UPET 0.3.1 was used with PET-MAD-S 1.6+D3(BJ) to calculate the mean nearest-neighbour distance and density of 11 crystals of space group R3m that contain oxygen. The table gives the results. The column of mean atomic mass is not output of the calculations. It is taken from the formula.

```
crystal   mean atomic mass (u)  mean nearest-neighbour distance (Å)  density (g/cm³)
KNO3                     20.22                               1.5549            2.330
Al2O3                    20.39                               1.8605            3.770
KBrO3                    33.40                               1.9063            3.348
MgZnO2                   30.42                               1.9601            4.325
MgGaInO4                 38.98                               1.9783            5.631
GaInO2                   54.14                               2.0174            6.117
ZnCdO2                   52.45                               2.0290            6.353
KNbO3                    36.00                               2.0591            4.623
ZrSnO3                   51.59                               2.0645            5.898
SrTiO3                   36.70                               2.0837            5.161
ScInCdO4                 48.03                               2.1050            5.876
```

- Crystals with a higher density mostly have a larger mean nearest-neighbour distance as well.
- Check GaInO2 and SrTiO3 for yourself. GaInO2 has the higher density (6.117 g/cm³, against 5.161 g/cm³ for SrTiO3), yet its mean nearest-neighbour distance (2.0174 Å) is smaller than that of SrTiO3 (2.0837 Å).
- The mean nearest-neighbour distance ranges from 1.5549 Å for KNO3 to 2.1050 Å for ScInCdO4.